PBE calculations in SIESTA gave the work function and density of states near the Fermi level listed here for 9 films with (0001) faces.

```
crystal,crystal structure,film,work function (eV),DOS within 0.2 eV of the Fermi level (states/eV per atom)
Re(0001),P6_3/mmc,15.7 Å,4.85,0.65
Ti(0001),hcp,11.6 Å,3.82,1.50
TaSi2(0001),P6_222,8.8 Å,4.07,0.77
Sc(0001),hcp,10.3 Å,2.65,2.57
Ag3Ge2(0001),–,"12 Å, Ge at the surface",4.18,0.37
Fe4CoNi2(0001),R-3m,5.7 Å,3.22,1.02
Mn3Sn(0001),P6_3/mmc,4.3 Å,4.09,1.09
Ag(0001),–,"12 Å, Ag at the surface",4.40,0.28
WPb2(0001),P6_222,10.2 Å,3.95,0.87
```

The highest density of states near the Fermi level was found for Sc(0001), at 2.57 states/eV per atom. The lowest density of states near the Fermi level was that of Ag(0001), at 0.28 states/eV per atom. Where the density of states near the Fermi level was higher, the work function was mostly smaller. Mn3Sn(0001) and WPb2(0001) did not fit the tendency. Mn3Sn(0001) had the higher density of states near the Fermi level, 1.09 states/eV per atom against 0.87 states/eV per atom, and still the larger work function, 4.09 eV against 3.95 eV.